Calculations with LDA in GPAW 26.7.0 supplied the defect formation energy and maximum shift of a host atom shown here for 14 point defects in crystals that contain arsenic.

| crystal | crystal structure | defect | defect formation energy (eV) | max. shift of a host atom (Å) |
|---|---|---|---|---|
| AlGaInAs3 | Pmm2 | Ga-on-In antisite (site 2 of 2), cell of 24 atoms | -0.12 | 0.129 |
| Al2AsP | P-4m2 | Li interstitial, cell of 65 atoms | -0.04 | 0.077 |
| GaInAs2 | P-4m2 | In-on-Ga antisite, cell of 32 atoms | 0.18 | 0.127 |
| AlBAs2 | R3m | As vacancy (next to 1 B), cell of 27 atoms | 1.44 | 0.472 |
| AlGa3Sb2As2 | P3m1 | Ga vacancy (next to 1 As and 3 Sb), cell of 31 atoms | 1.89 | 0.361 |
| Ga5In3As8 | Amm2 | In-on-As antisite (site 1 of 5), cell of 32 atoms | 1.99 | 0.155 |
| K5AuAsP | P6_3mc | Au vacancy, cell of 31 atoms | 2.25 | 0.211 |
| As2Se3 | – | As vacancy (6-fold site), sheet, cell of 29 atoms | 2.27 | 0.864 |
| GaAlAs2 | P-4m2 | Al interstitial, cell of 33 atoms | 2.36 | 2.394 |
| GaBSbAs | R3m | Ga interstitial, cell of 29 atoms | 3.19 | 2.350 |
| AlGa4As5 | Cm | As vacancy (site 5 of 5), cell of 29 atoms | 3.47 | 0.536 |
| Al2GaAs3 | P3m1 | As vacancy (next to 3 Al and 1 Ga), cell of 23 atoms | 3.66 | 0.639 |
| AlInAsP | Pmm2 | In vacancy, cell of 31 atoms | 3.80 | 0.532 |
| Al6As5P | Cm | As vacancy (site 1 of 5), cell of 23 atoms | 3.82 | 0.449 |

Across the table, maximum shift of a host atom mostly increases along with defect formation energy, so a higher defect formation energy tends to mean a larger maximum shift of a host atom. The As vacancy in Al6As5P and the As vacancy in As2Se3 run against this tendency: the As vacancy in Al6As5P has the higher defect formation energy of the two (3.82 eV against 2.27 eV), yet its maximum shift of a host atom is smaller (0.449 Å against 0.864 Å). Values of defect formation energy range from -0.12 eV for the Ga-on-In antisite in AlGaInAs3 up to 3.82 eV for the As vacancy in Al6As5P.

Neutral defects only, with energies for atoms exchanged with the pure elements.